The table below lists the minimum optical phonon frequency, transverse speed of sound and elastic constant C44 of 17 crystals that contain silver, all calculated with PET-MAD-S 1.6 in UPET.

| crystal | structure | min. optical phonon at Γ (cm⁻¹) | transverse speed of sound (km/s) | C44 (GPa) |
|---|---|---|---|---|
| NaAgAs | P6_3/mmc | -59 | 1.931 | 20 |
| AgSn3 | Cu3Au type | -33 | 1.022 | 14 |
| CdAg2SiSe4 | I-4 | 19 | 1.502 | 16 |
| NaAgF2 | P3m1 | 20 | 1.389 | 5 |
| Ag3SI | R3 | 30 | 1.219 | 9 |
| AlInAg2Te4 | I-4 | 31 | 1.585 | 20 |
| Cu2AgSbSe4 | I-42m | 32 | 1.636 | 21 |
| MgAgP | P4/nmm | 42 | 2.624 | 37 |
| LiAl2AgSe4 | I-4 | 51 | 2.158 | 28 |
| InAg2Au | P-3m1 | 52 | 1.362 | 35 |
| MgAl2AgAu2 | P-3m1 | 56 | 1.850 | 23 |
| AgPdSnSb | P3m1 | 58 | 1.226 | 18 |
| CuAgRhIr | P3m1 | 60 | 2.431 | 54 |
| CaAg2S2 | P-3m1 | 72 | 2.063 | 23 |
| NaAgF2 | P4/mmm | 81 | 1.671 | 12 |
| NbAgRu2 | Heusler | 135 | 2.320 | 95 |
| LiAgH3 | R3c | 145 | 2.362 | 29 |

A quick scan shows that the elastic constant C44 ranges from 5 GPa for NaAgF2 (P3m1) up to 95 GPa for NbAgRu2. One trend stands out: when the elastic constant C44 is higher, the transverse speed of sound is in most cases higher too. Not every pair follows it. Compare InAg2Au and NaAgAs: the elastic constant C44 of InAg2Au is 35 GPa, that of NaAgAs is 20 GPa, but for the transverse speed of sound we find 1.362 km/s for InAg2Au and 1.931 km/s for NaAgAs, so the transverse speed of sound of InAg2Au is lower. Here is a simple rule for reading the table: a negative phonon frequency is really an imaginary one. If such a value appears, the structure is not stable in this form. Keep in mind that these calculations say nothing about whether every crystal here can actually be made. Some are known only on paper.